Below are 16 crystals of space group P-3m1. For each, the table gives minimum optical phonon frequency and elastic constant C12 as calculated with MACE-MPA-0+D3(BJ) in MACE 0.3.16.

| crystal | min. optical phonon at Γ (cm⁻¹) | C12 (GPa) |
|---|---|---|
| LaSc2N3 | 101.96 | 91 |
| LaIn2SbO6 | −138.14 | 99 |
| SnSiO4 | −239.14 | 65 |
| Mg2Ga2Te2S3 | 28.43 | 38 |
| LaIn2PO6 | −456.72 | 130 |
| Mg2In2Te2S3 | 22.71 | 28 |
| Ba2CaTi3O9 | −144.16 | 112 |
| Mg2Al2Te2S3 | 31.85 | 34 |
| ZnAl2SnO6 | 61.80 | 126 |
| BaHfSb2O8 | −83.86 | 81 |
| TiSn4S10 | 18.20 | 46 |
| ScGaCu2O4 | 45.06 | 72 |
| Cd3H4O5 | 15.13 | 47 |
| BaSr2Ti3O9 | −118.81 | 106 |
| Zr2SeS3 | 15.88 | 27 |
| LaLuAl2O6 | 85.83 | 118 |

LaSc2N3 has the highest minimum optical phonon frequency in the table, 101.96 cm⁻¹. LaIn2PO6 has the lowest minimum optical phonon frequency, −456.72 cm⁻¹. There is no clear link between elastic constant C12 and minimum optical phonon frequency here. Split the table by whether the crystals contain indium. The 3 that do have a mean minimum optical phonon frequency of −190.72 cm⁻¹. The others average −13.99 cm⁻¹. Down one group: Mg2Al2Te2S3 31.85 cm⁻¹, Mg2Ga2Te2S3 28.43 cm⁻¹, Mg2In2Te2S3 22.71 cm⁻¹. The minimum optical phonon frequency falls at each step.

Imaginary phonon frequencies are listed here as negative numbers. Any such entry shows that the structure is unstable in this form.